Mean nearest-neighbour distance and band gap for a set of films that contain magnesium

For 9 films that contain magnesium, we calculated the mean nearest-neighbour distance and band gap with LDA as implemented in GPAW.

| crystal | crystal structure | film | mean nearest-neighbour distance (Å) | band gap (eV) |
|---|---|---|---|---|
| MgGeO3(11-20) | R-3 | 9.8 Å | 1.872 | 2.7 |
| MgO(001) | – | 8 Å, Mg at the surface | 2.074 | 3.7 |
| MgZn2S3(010) | Cm | 17.2 Å | 2.291 | 2.5 |
| MgS(10-10) | wurtzite | 7.0 Å | 2.344 | 3.3 |
| MgZnSe2(11-20) | R3m | 8.1 Å | 2.403 | 2.2 |
| LiMg2Ga(110) | Heusler | 4.6 Å | 2.795 | 0.0 |
| YMgGa(10-10) | P-62m | 12.3 Å | 2.808 | 0.0 |
| LiMg2Sn(010) | Cm | 10.0 Å | 2.898 | 0.0 |
| Mg9CdHg2(111) | – | 8 Å, Hg at the surface | 3.021 | 0.0 |

The mean nearest-neighbour distance mostly decreases as the band gap increases, so a larger band gap usually means a smaller mean nearest-neighbour distance. The tendency does not hold for MgO(001) and MgGeO3(11-20). Although MgO(001) has a larger band gap, 3.7 eV compared with 2.7 eV, its mean nearest-neighbour distance of 2.074 Å is larger than the 1.872 Å of MgGeO3(11-20). Of all crystals listed, Mg9CdHg2(111) has the largest mean nearest-neighbour distance (3.021 Å), while MgGeO3(11-20) has the smallest mean nearest-neighbour distance (1.872 Å).